For 13 sheets that contain sulfur, band gap and electron affinity were calculated with VASP at the r2SCAN+rVV10 level, and the results are collected below. All structures come from an earlier relaxation with PBE+D3(BJ).

| crystal | form | band gap (eV) | electron affinity (eV) |
|---|---|---|---|
| WS2 | parallel, S over S | 1.8 | 3.9 |
| Mo2Se3S | 2 layers | 1.1 | 4.0 |
| WMoS4 | single layer | 1.9 | 4.1 |
| MoS2 | single layer | 1.9 | 4.2 |
| InS | turned 180°, S over S | 2.0 | 4.5 |
| Bi2Te2S | 3 layers | 0.6 | 4.6 |
| PtS2 | 3 layers | 0.7 | 4.9 |
| PtSnS4 | 3 layers | 1.2 | 5.0 |
| SnS2 | single layer | 1.9 | 5.2 |
| Zr3Se2S4 | 2 layers | 0.9 | 5.3 |
| ZrS2 | 2 layers | 1.3 | 5.3 |
| SiSn3S8 | 2 layers | 1.5 | 5.4 |
| HfSn2S6 | single layer | 1.4 | 5.8 |

In this table, band gap and electron affinity show no clear relation to each other. At 2.0 eV, the band gap of InS is the largest in the set, while Bi2Te2S comes lowest with 0.6 eV.